Maximum atomic spin moment and maximum gap near the Fermi level of point defects in crystals that contain oxygen from calculation

For 9 point defects in crystals that contain oxygen, the maximum atomic spin moment and maximum gap near the Fermi level were calculated with HSEsol using VASP 6.6.1 and are given below. The structures used here had been relaxed with PBEsol in a previous step.

| crystal | crystal structure | defect | max. spin moment of an atom (μB) | max. gap near the Fermi level (eV) |
|---|---|---|---|---|
| TaNbO5 | Pmc2_1 | Hf-doped, cell of 28 atoms | 0.1 | 3.4 |
| Mg2TiO4 | spinel | 12.5% Cl | 0.6 | 2.9 |
| AlGaIn2O6 | Cm | Cd-doped, cell of 30 atoms | 0.3 | 2.5 |
| Ti4PbP6O24 | R-3 | Ti vacancy (site 2 of 2), cell of 34 atoms | 0.6 | 2.5 |
| YNbO4 | P2/c | Y vacancy, cell of 23 atoms | 0.5 | 2.0 |
| NaV3O8 | P2_1/m | 16.7% Hf | 0.7 | 1.7 |
| GeO2 | Pbcn | Ag-doped, cell of 24 atoms | 0.4 | 1.3 |
| NaMnO2 | P-1 | Mn vacancy, cell of 31 atoms | 3.7 | 1.1 |
| BaTiO3 | Pmm2 | 16.7% C, +1.5% biaxial strain in the (100) plane | 0.8 | 0.8 |

- Crystals with a larger maximum atomic spin moment mostly have a smaller maximum gap near the Fermi level.
- Mg2TiO4 with 12.5% Cl and Ag-doped GeO2 run against this tendency. The maximum atomic spin moment is 0.6 μB for Mg2TiO4 with 12.5% Cl and 0.4 μB for Ag-doped GeO2, but the maximum gap near the Fermi level of Mg2TiO4 with 12.5% Cl, 2.9 eV, is larger than that of Ag-doped GeO2, 1.3 eV.
- Of the crystals listed, Hf-doped TaNbO5 has the largest maximum gap near the Fermi level (3.4 eV) and BaTiO3 with 16.7% C the smallest (0.8 eV).